## Calculated minimum direct gaps of crystals that contain fluorine

The calculations cover 10 crystals that contain fluorine. They were run with G0W0@PBE in VASP 6.6.1. The table collects the resulting minimum direct gaps. Before these calculations, all structures had been relaxed with r2SCAN. The column for mean atomic mass comes from the chemical formula alone.

\begin{tabular}{lrrr}
\hline
crystal & structure & mean atomic mass (u) & minimum direct gap (eV) \\
\hline
ScZn2Se3F & P-6m2 & 61.66 & 2.449 \\
HgF2 & fluorite & 79.53 & 2.650 \\
KSrCO3F & P-6m2 & 29.39 & 6.758 \\
InF3 & R-3c & 42.95 & 7.512 \\
KCaF3 & cubic perovskite & 27.23 & 10.037 \\
Rb2GeF6 & Fm-3m & 39.73 & 10.670 \\
LiAsF6 & R-3 & 24.48 & 10.681 \\
RbMgF3 & cubic perovskite & 33.35 & 11.470 \\
MgF2 & rutile & 20.77 & 11.502 \\
CaSiF6 & Fm-3m & 22.77 & 11.661 \\
\hline
\end{tabular}

The minimum direct gap is largest for CaSiF6 (11.661 eV). It is smallest for ScZn2Se3F (2.449 eV). A higher mean atomic mass usually means a smaller minimum direct gap in this table. The link is a tendency, not an exact one. One exception is Rb2GeF6 against KSrCO3F. Rb2GeF6 has the higher mean atomic mass (39.73 u against 29.39 u). Yet its minimum direct gap is larger: 10.670 eV against 6.758 eV.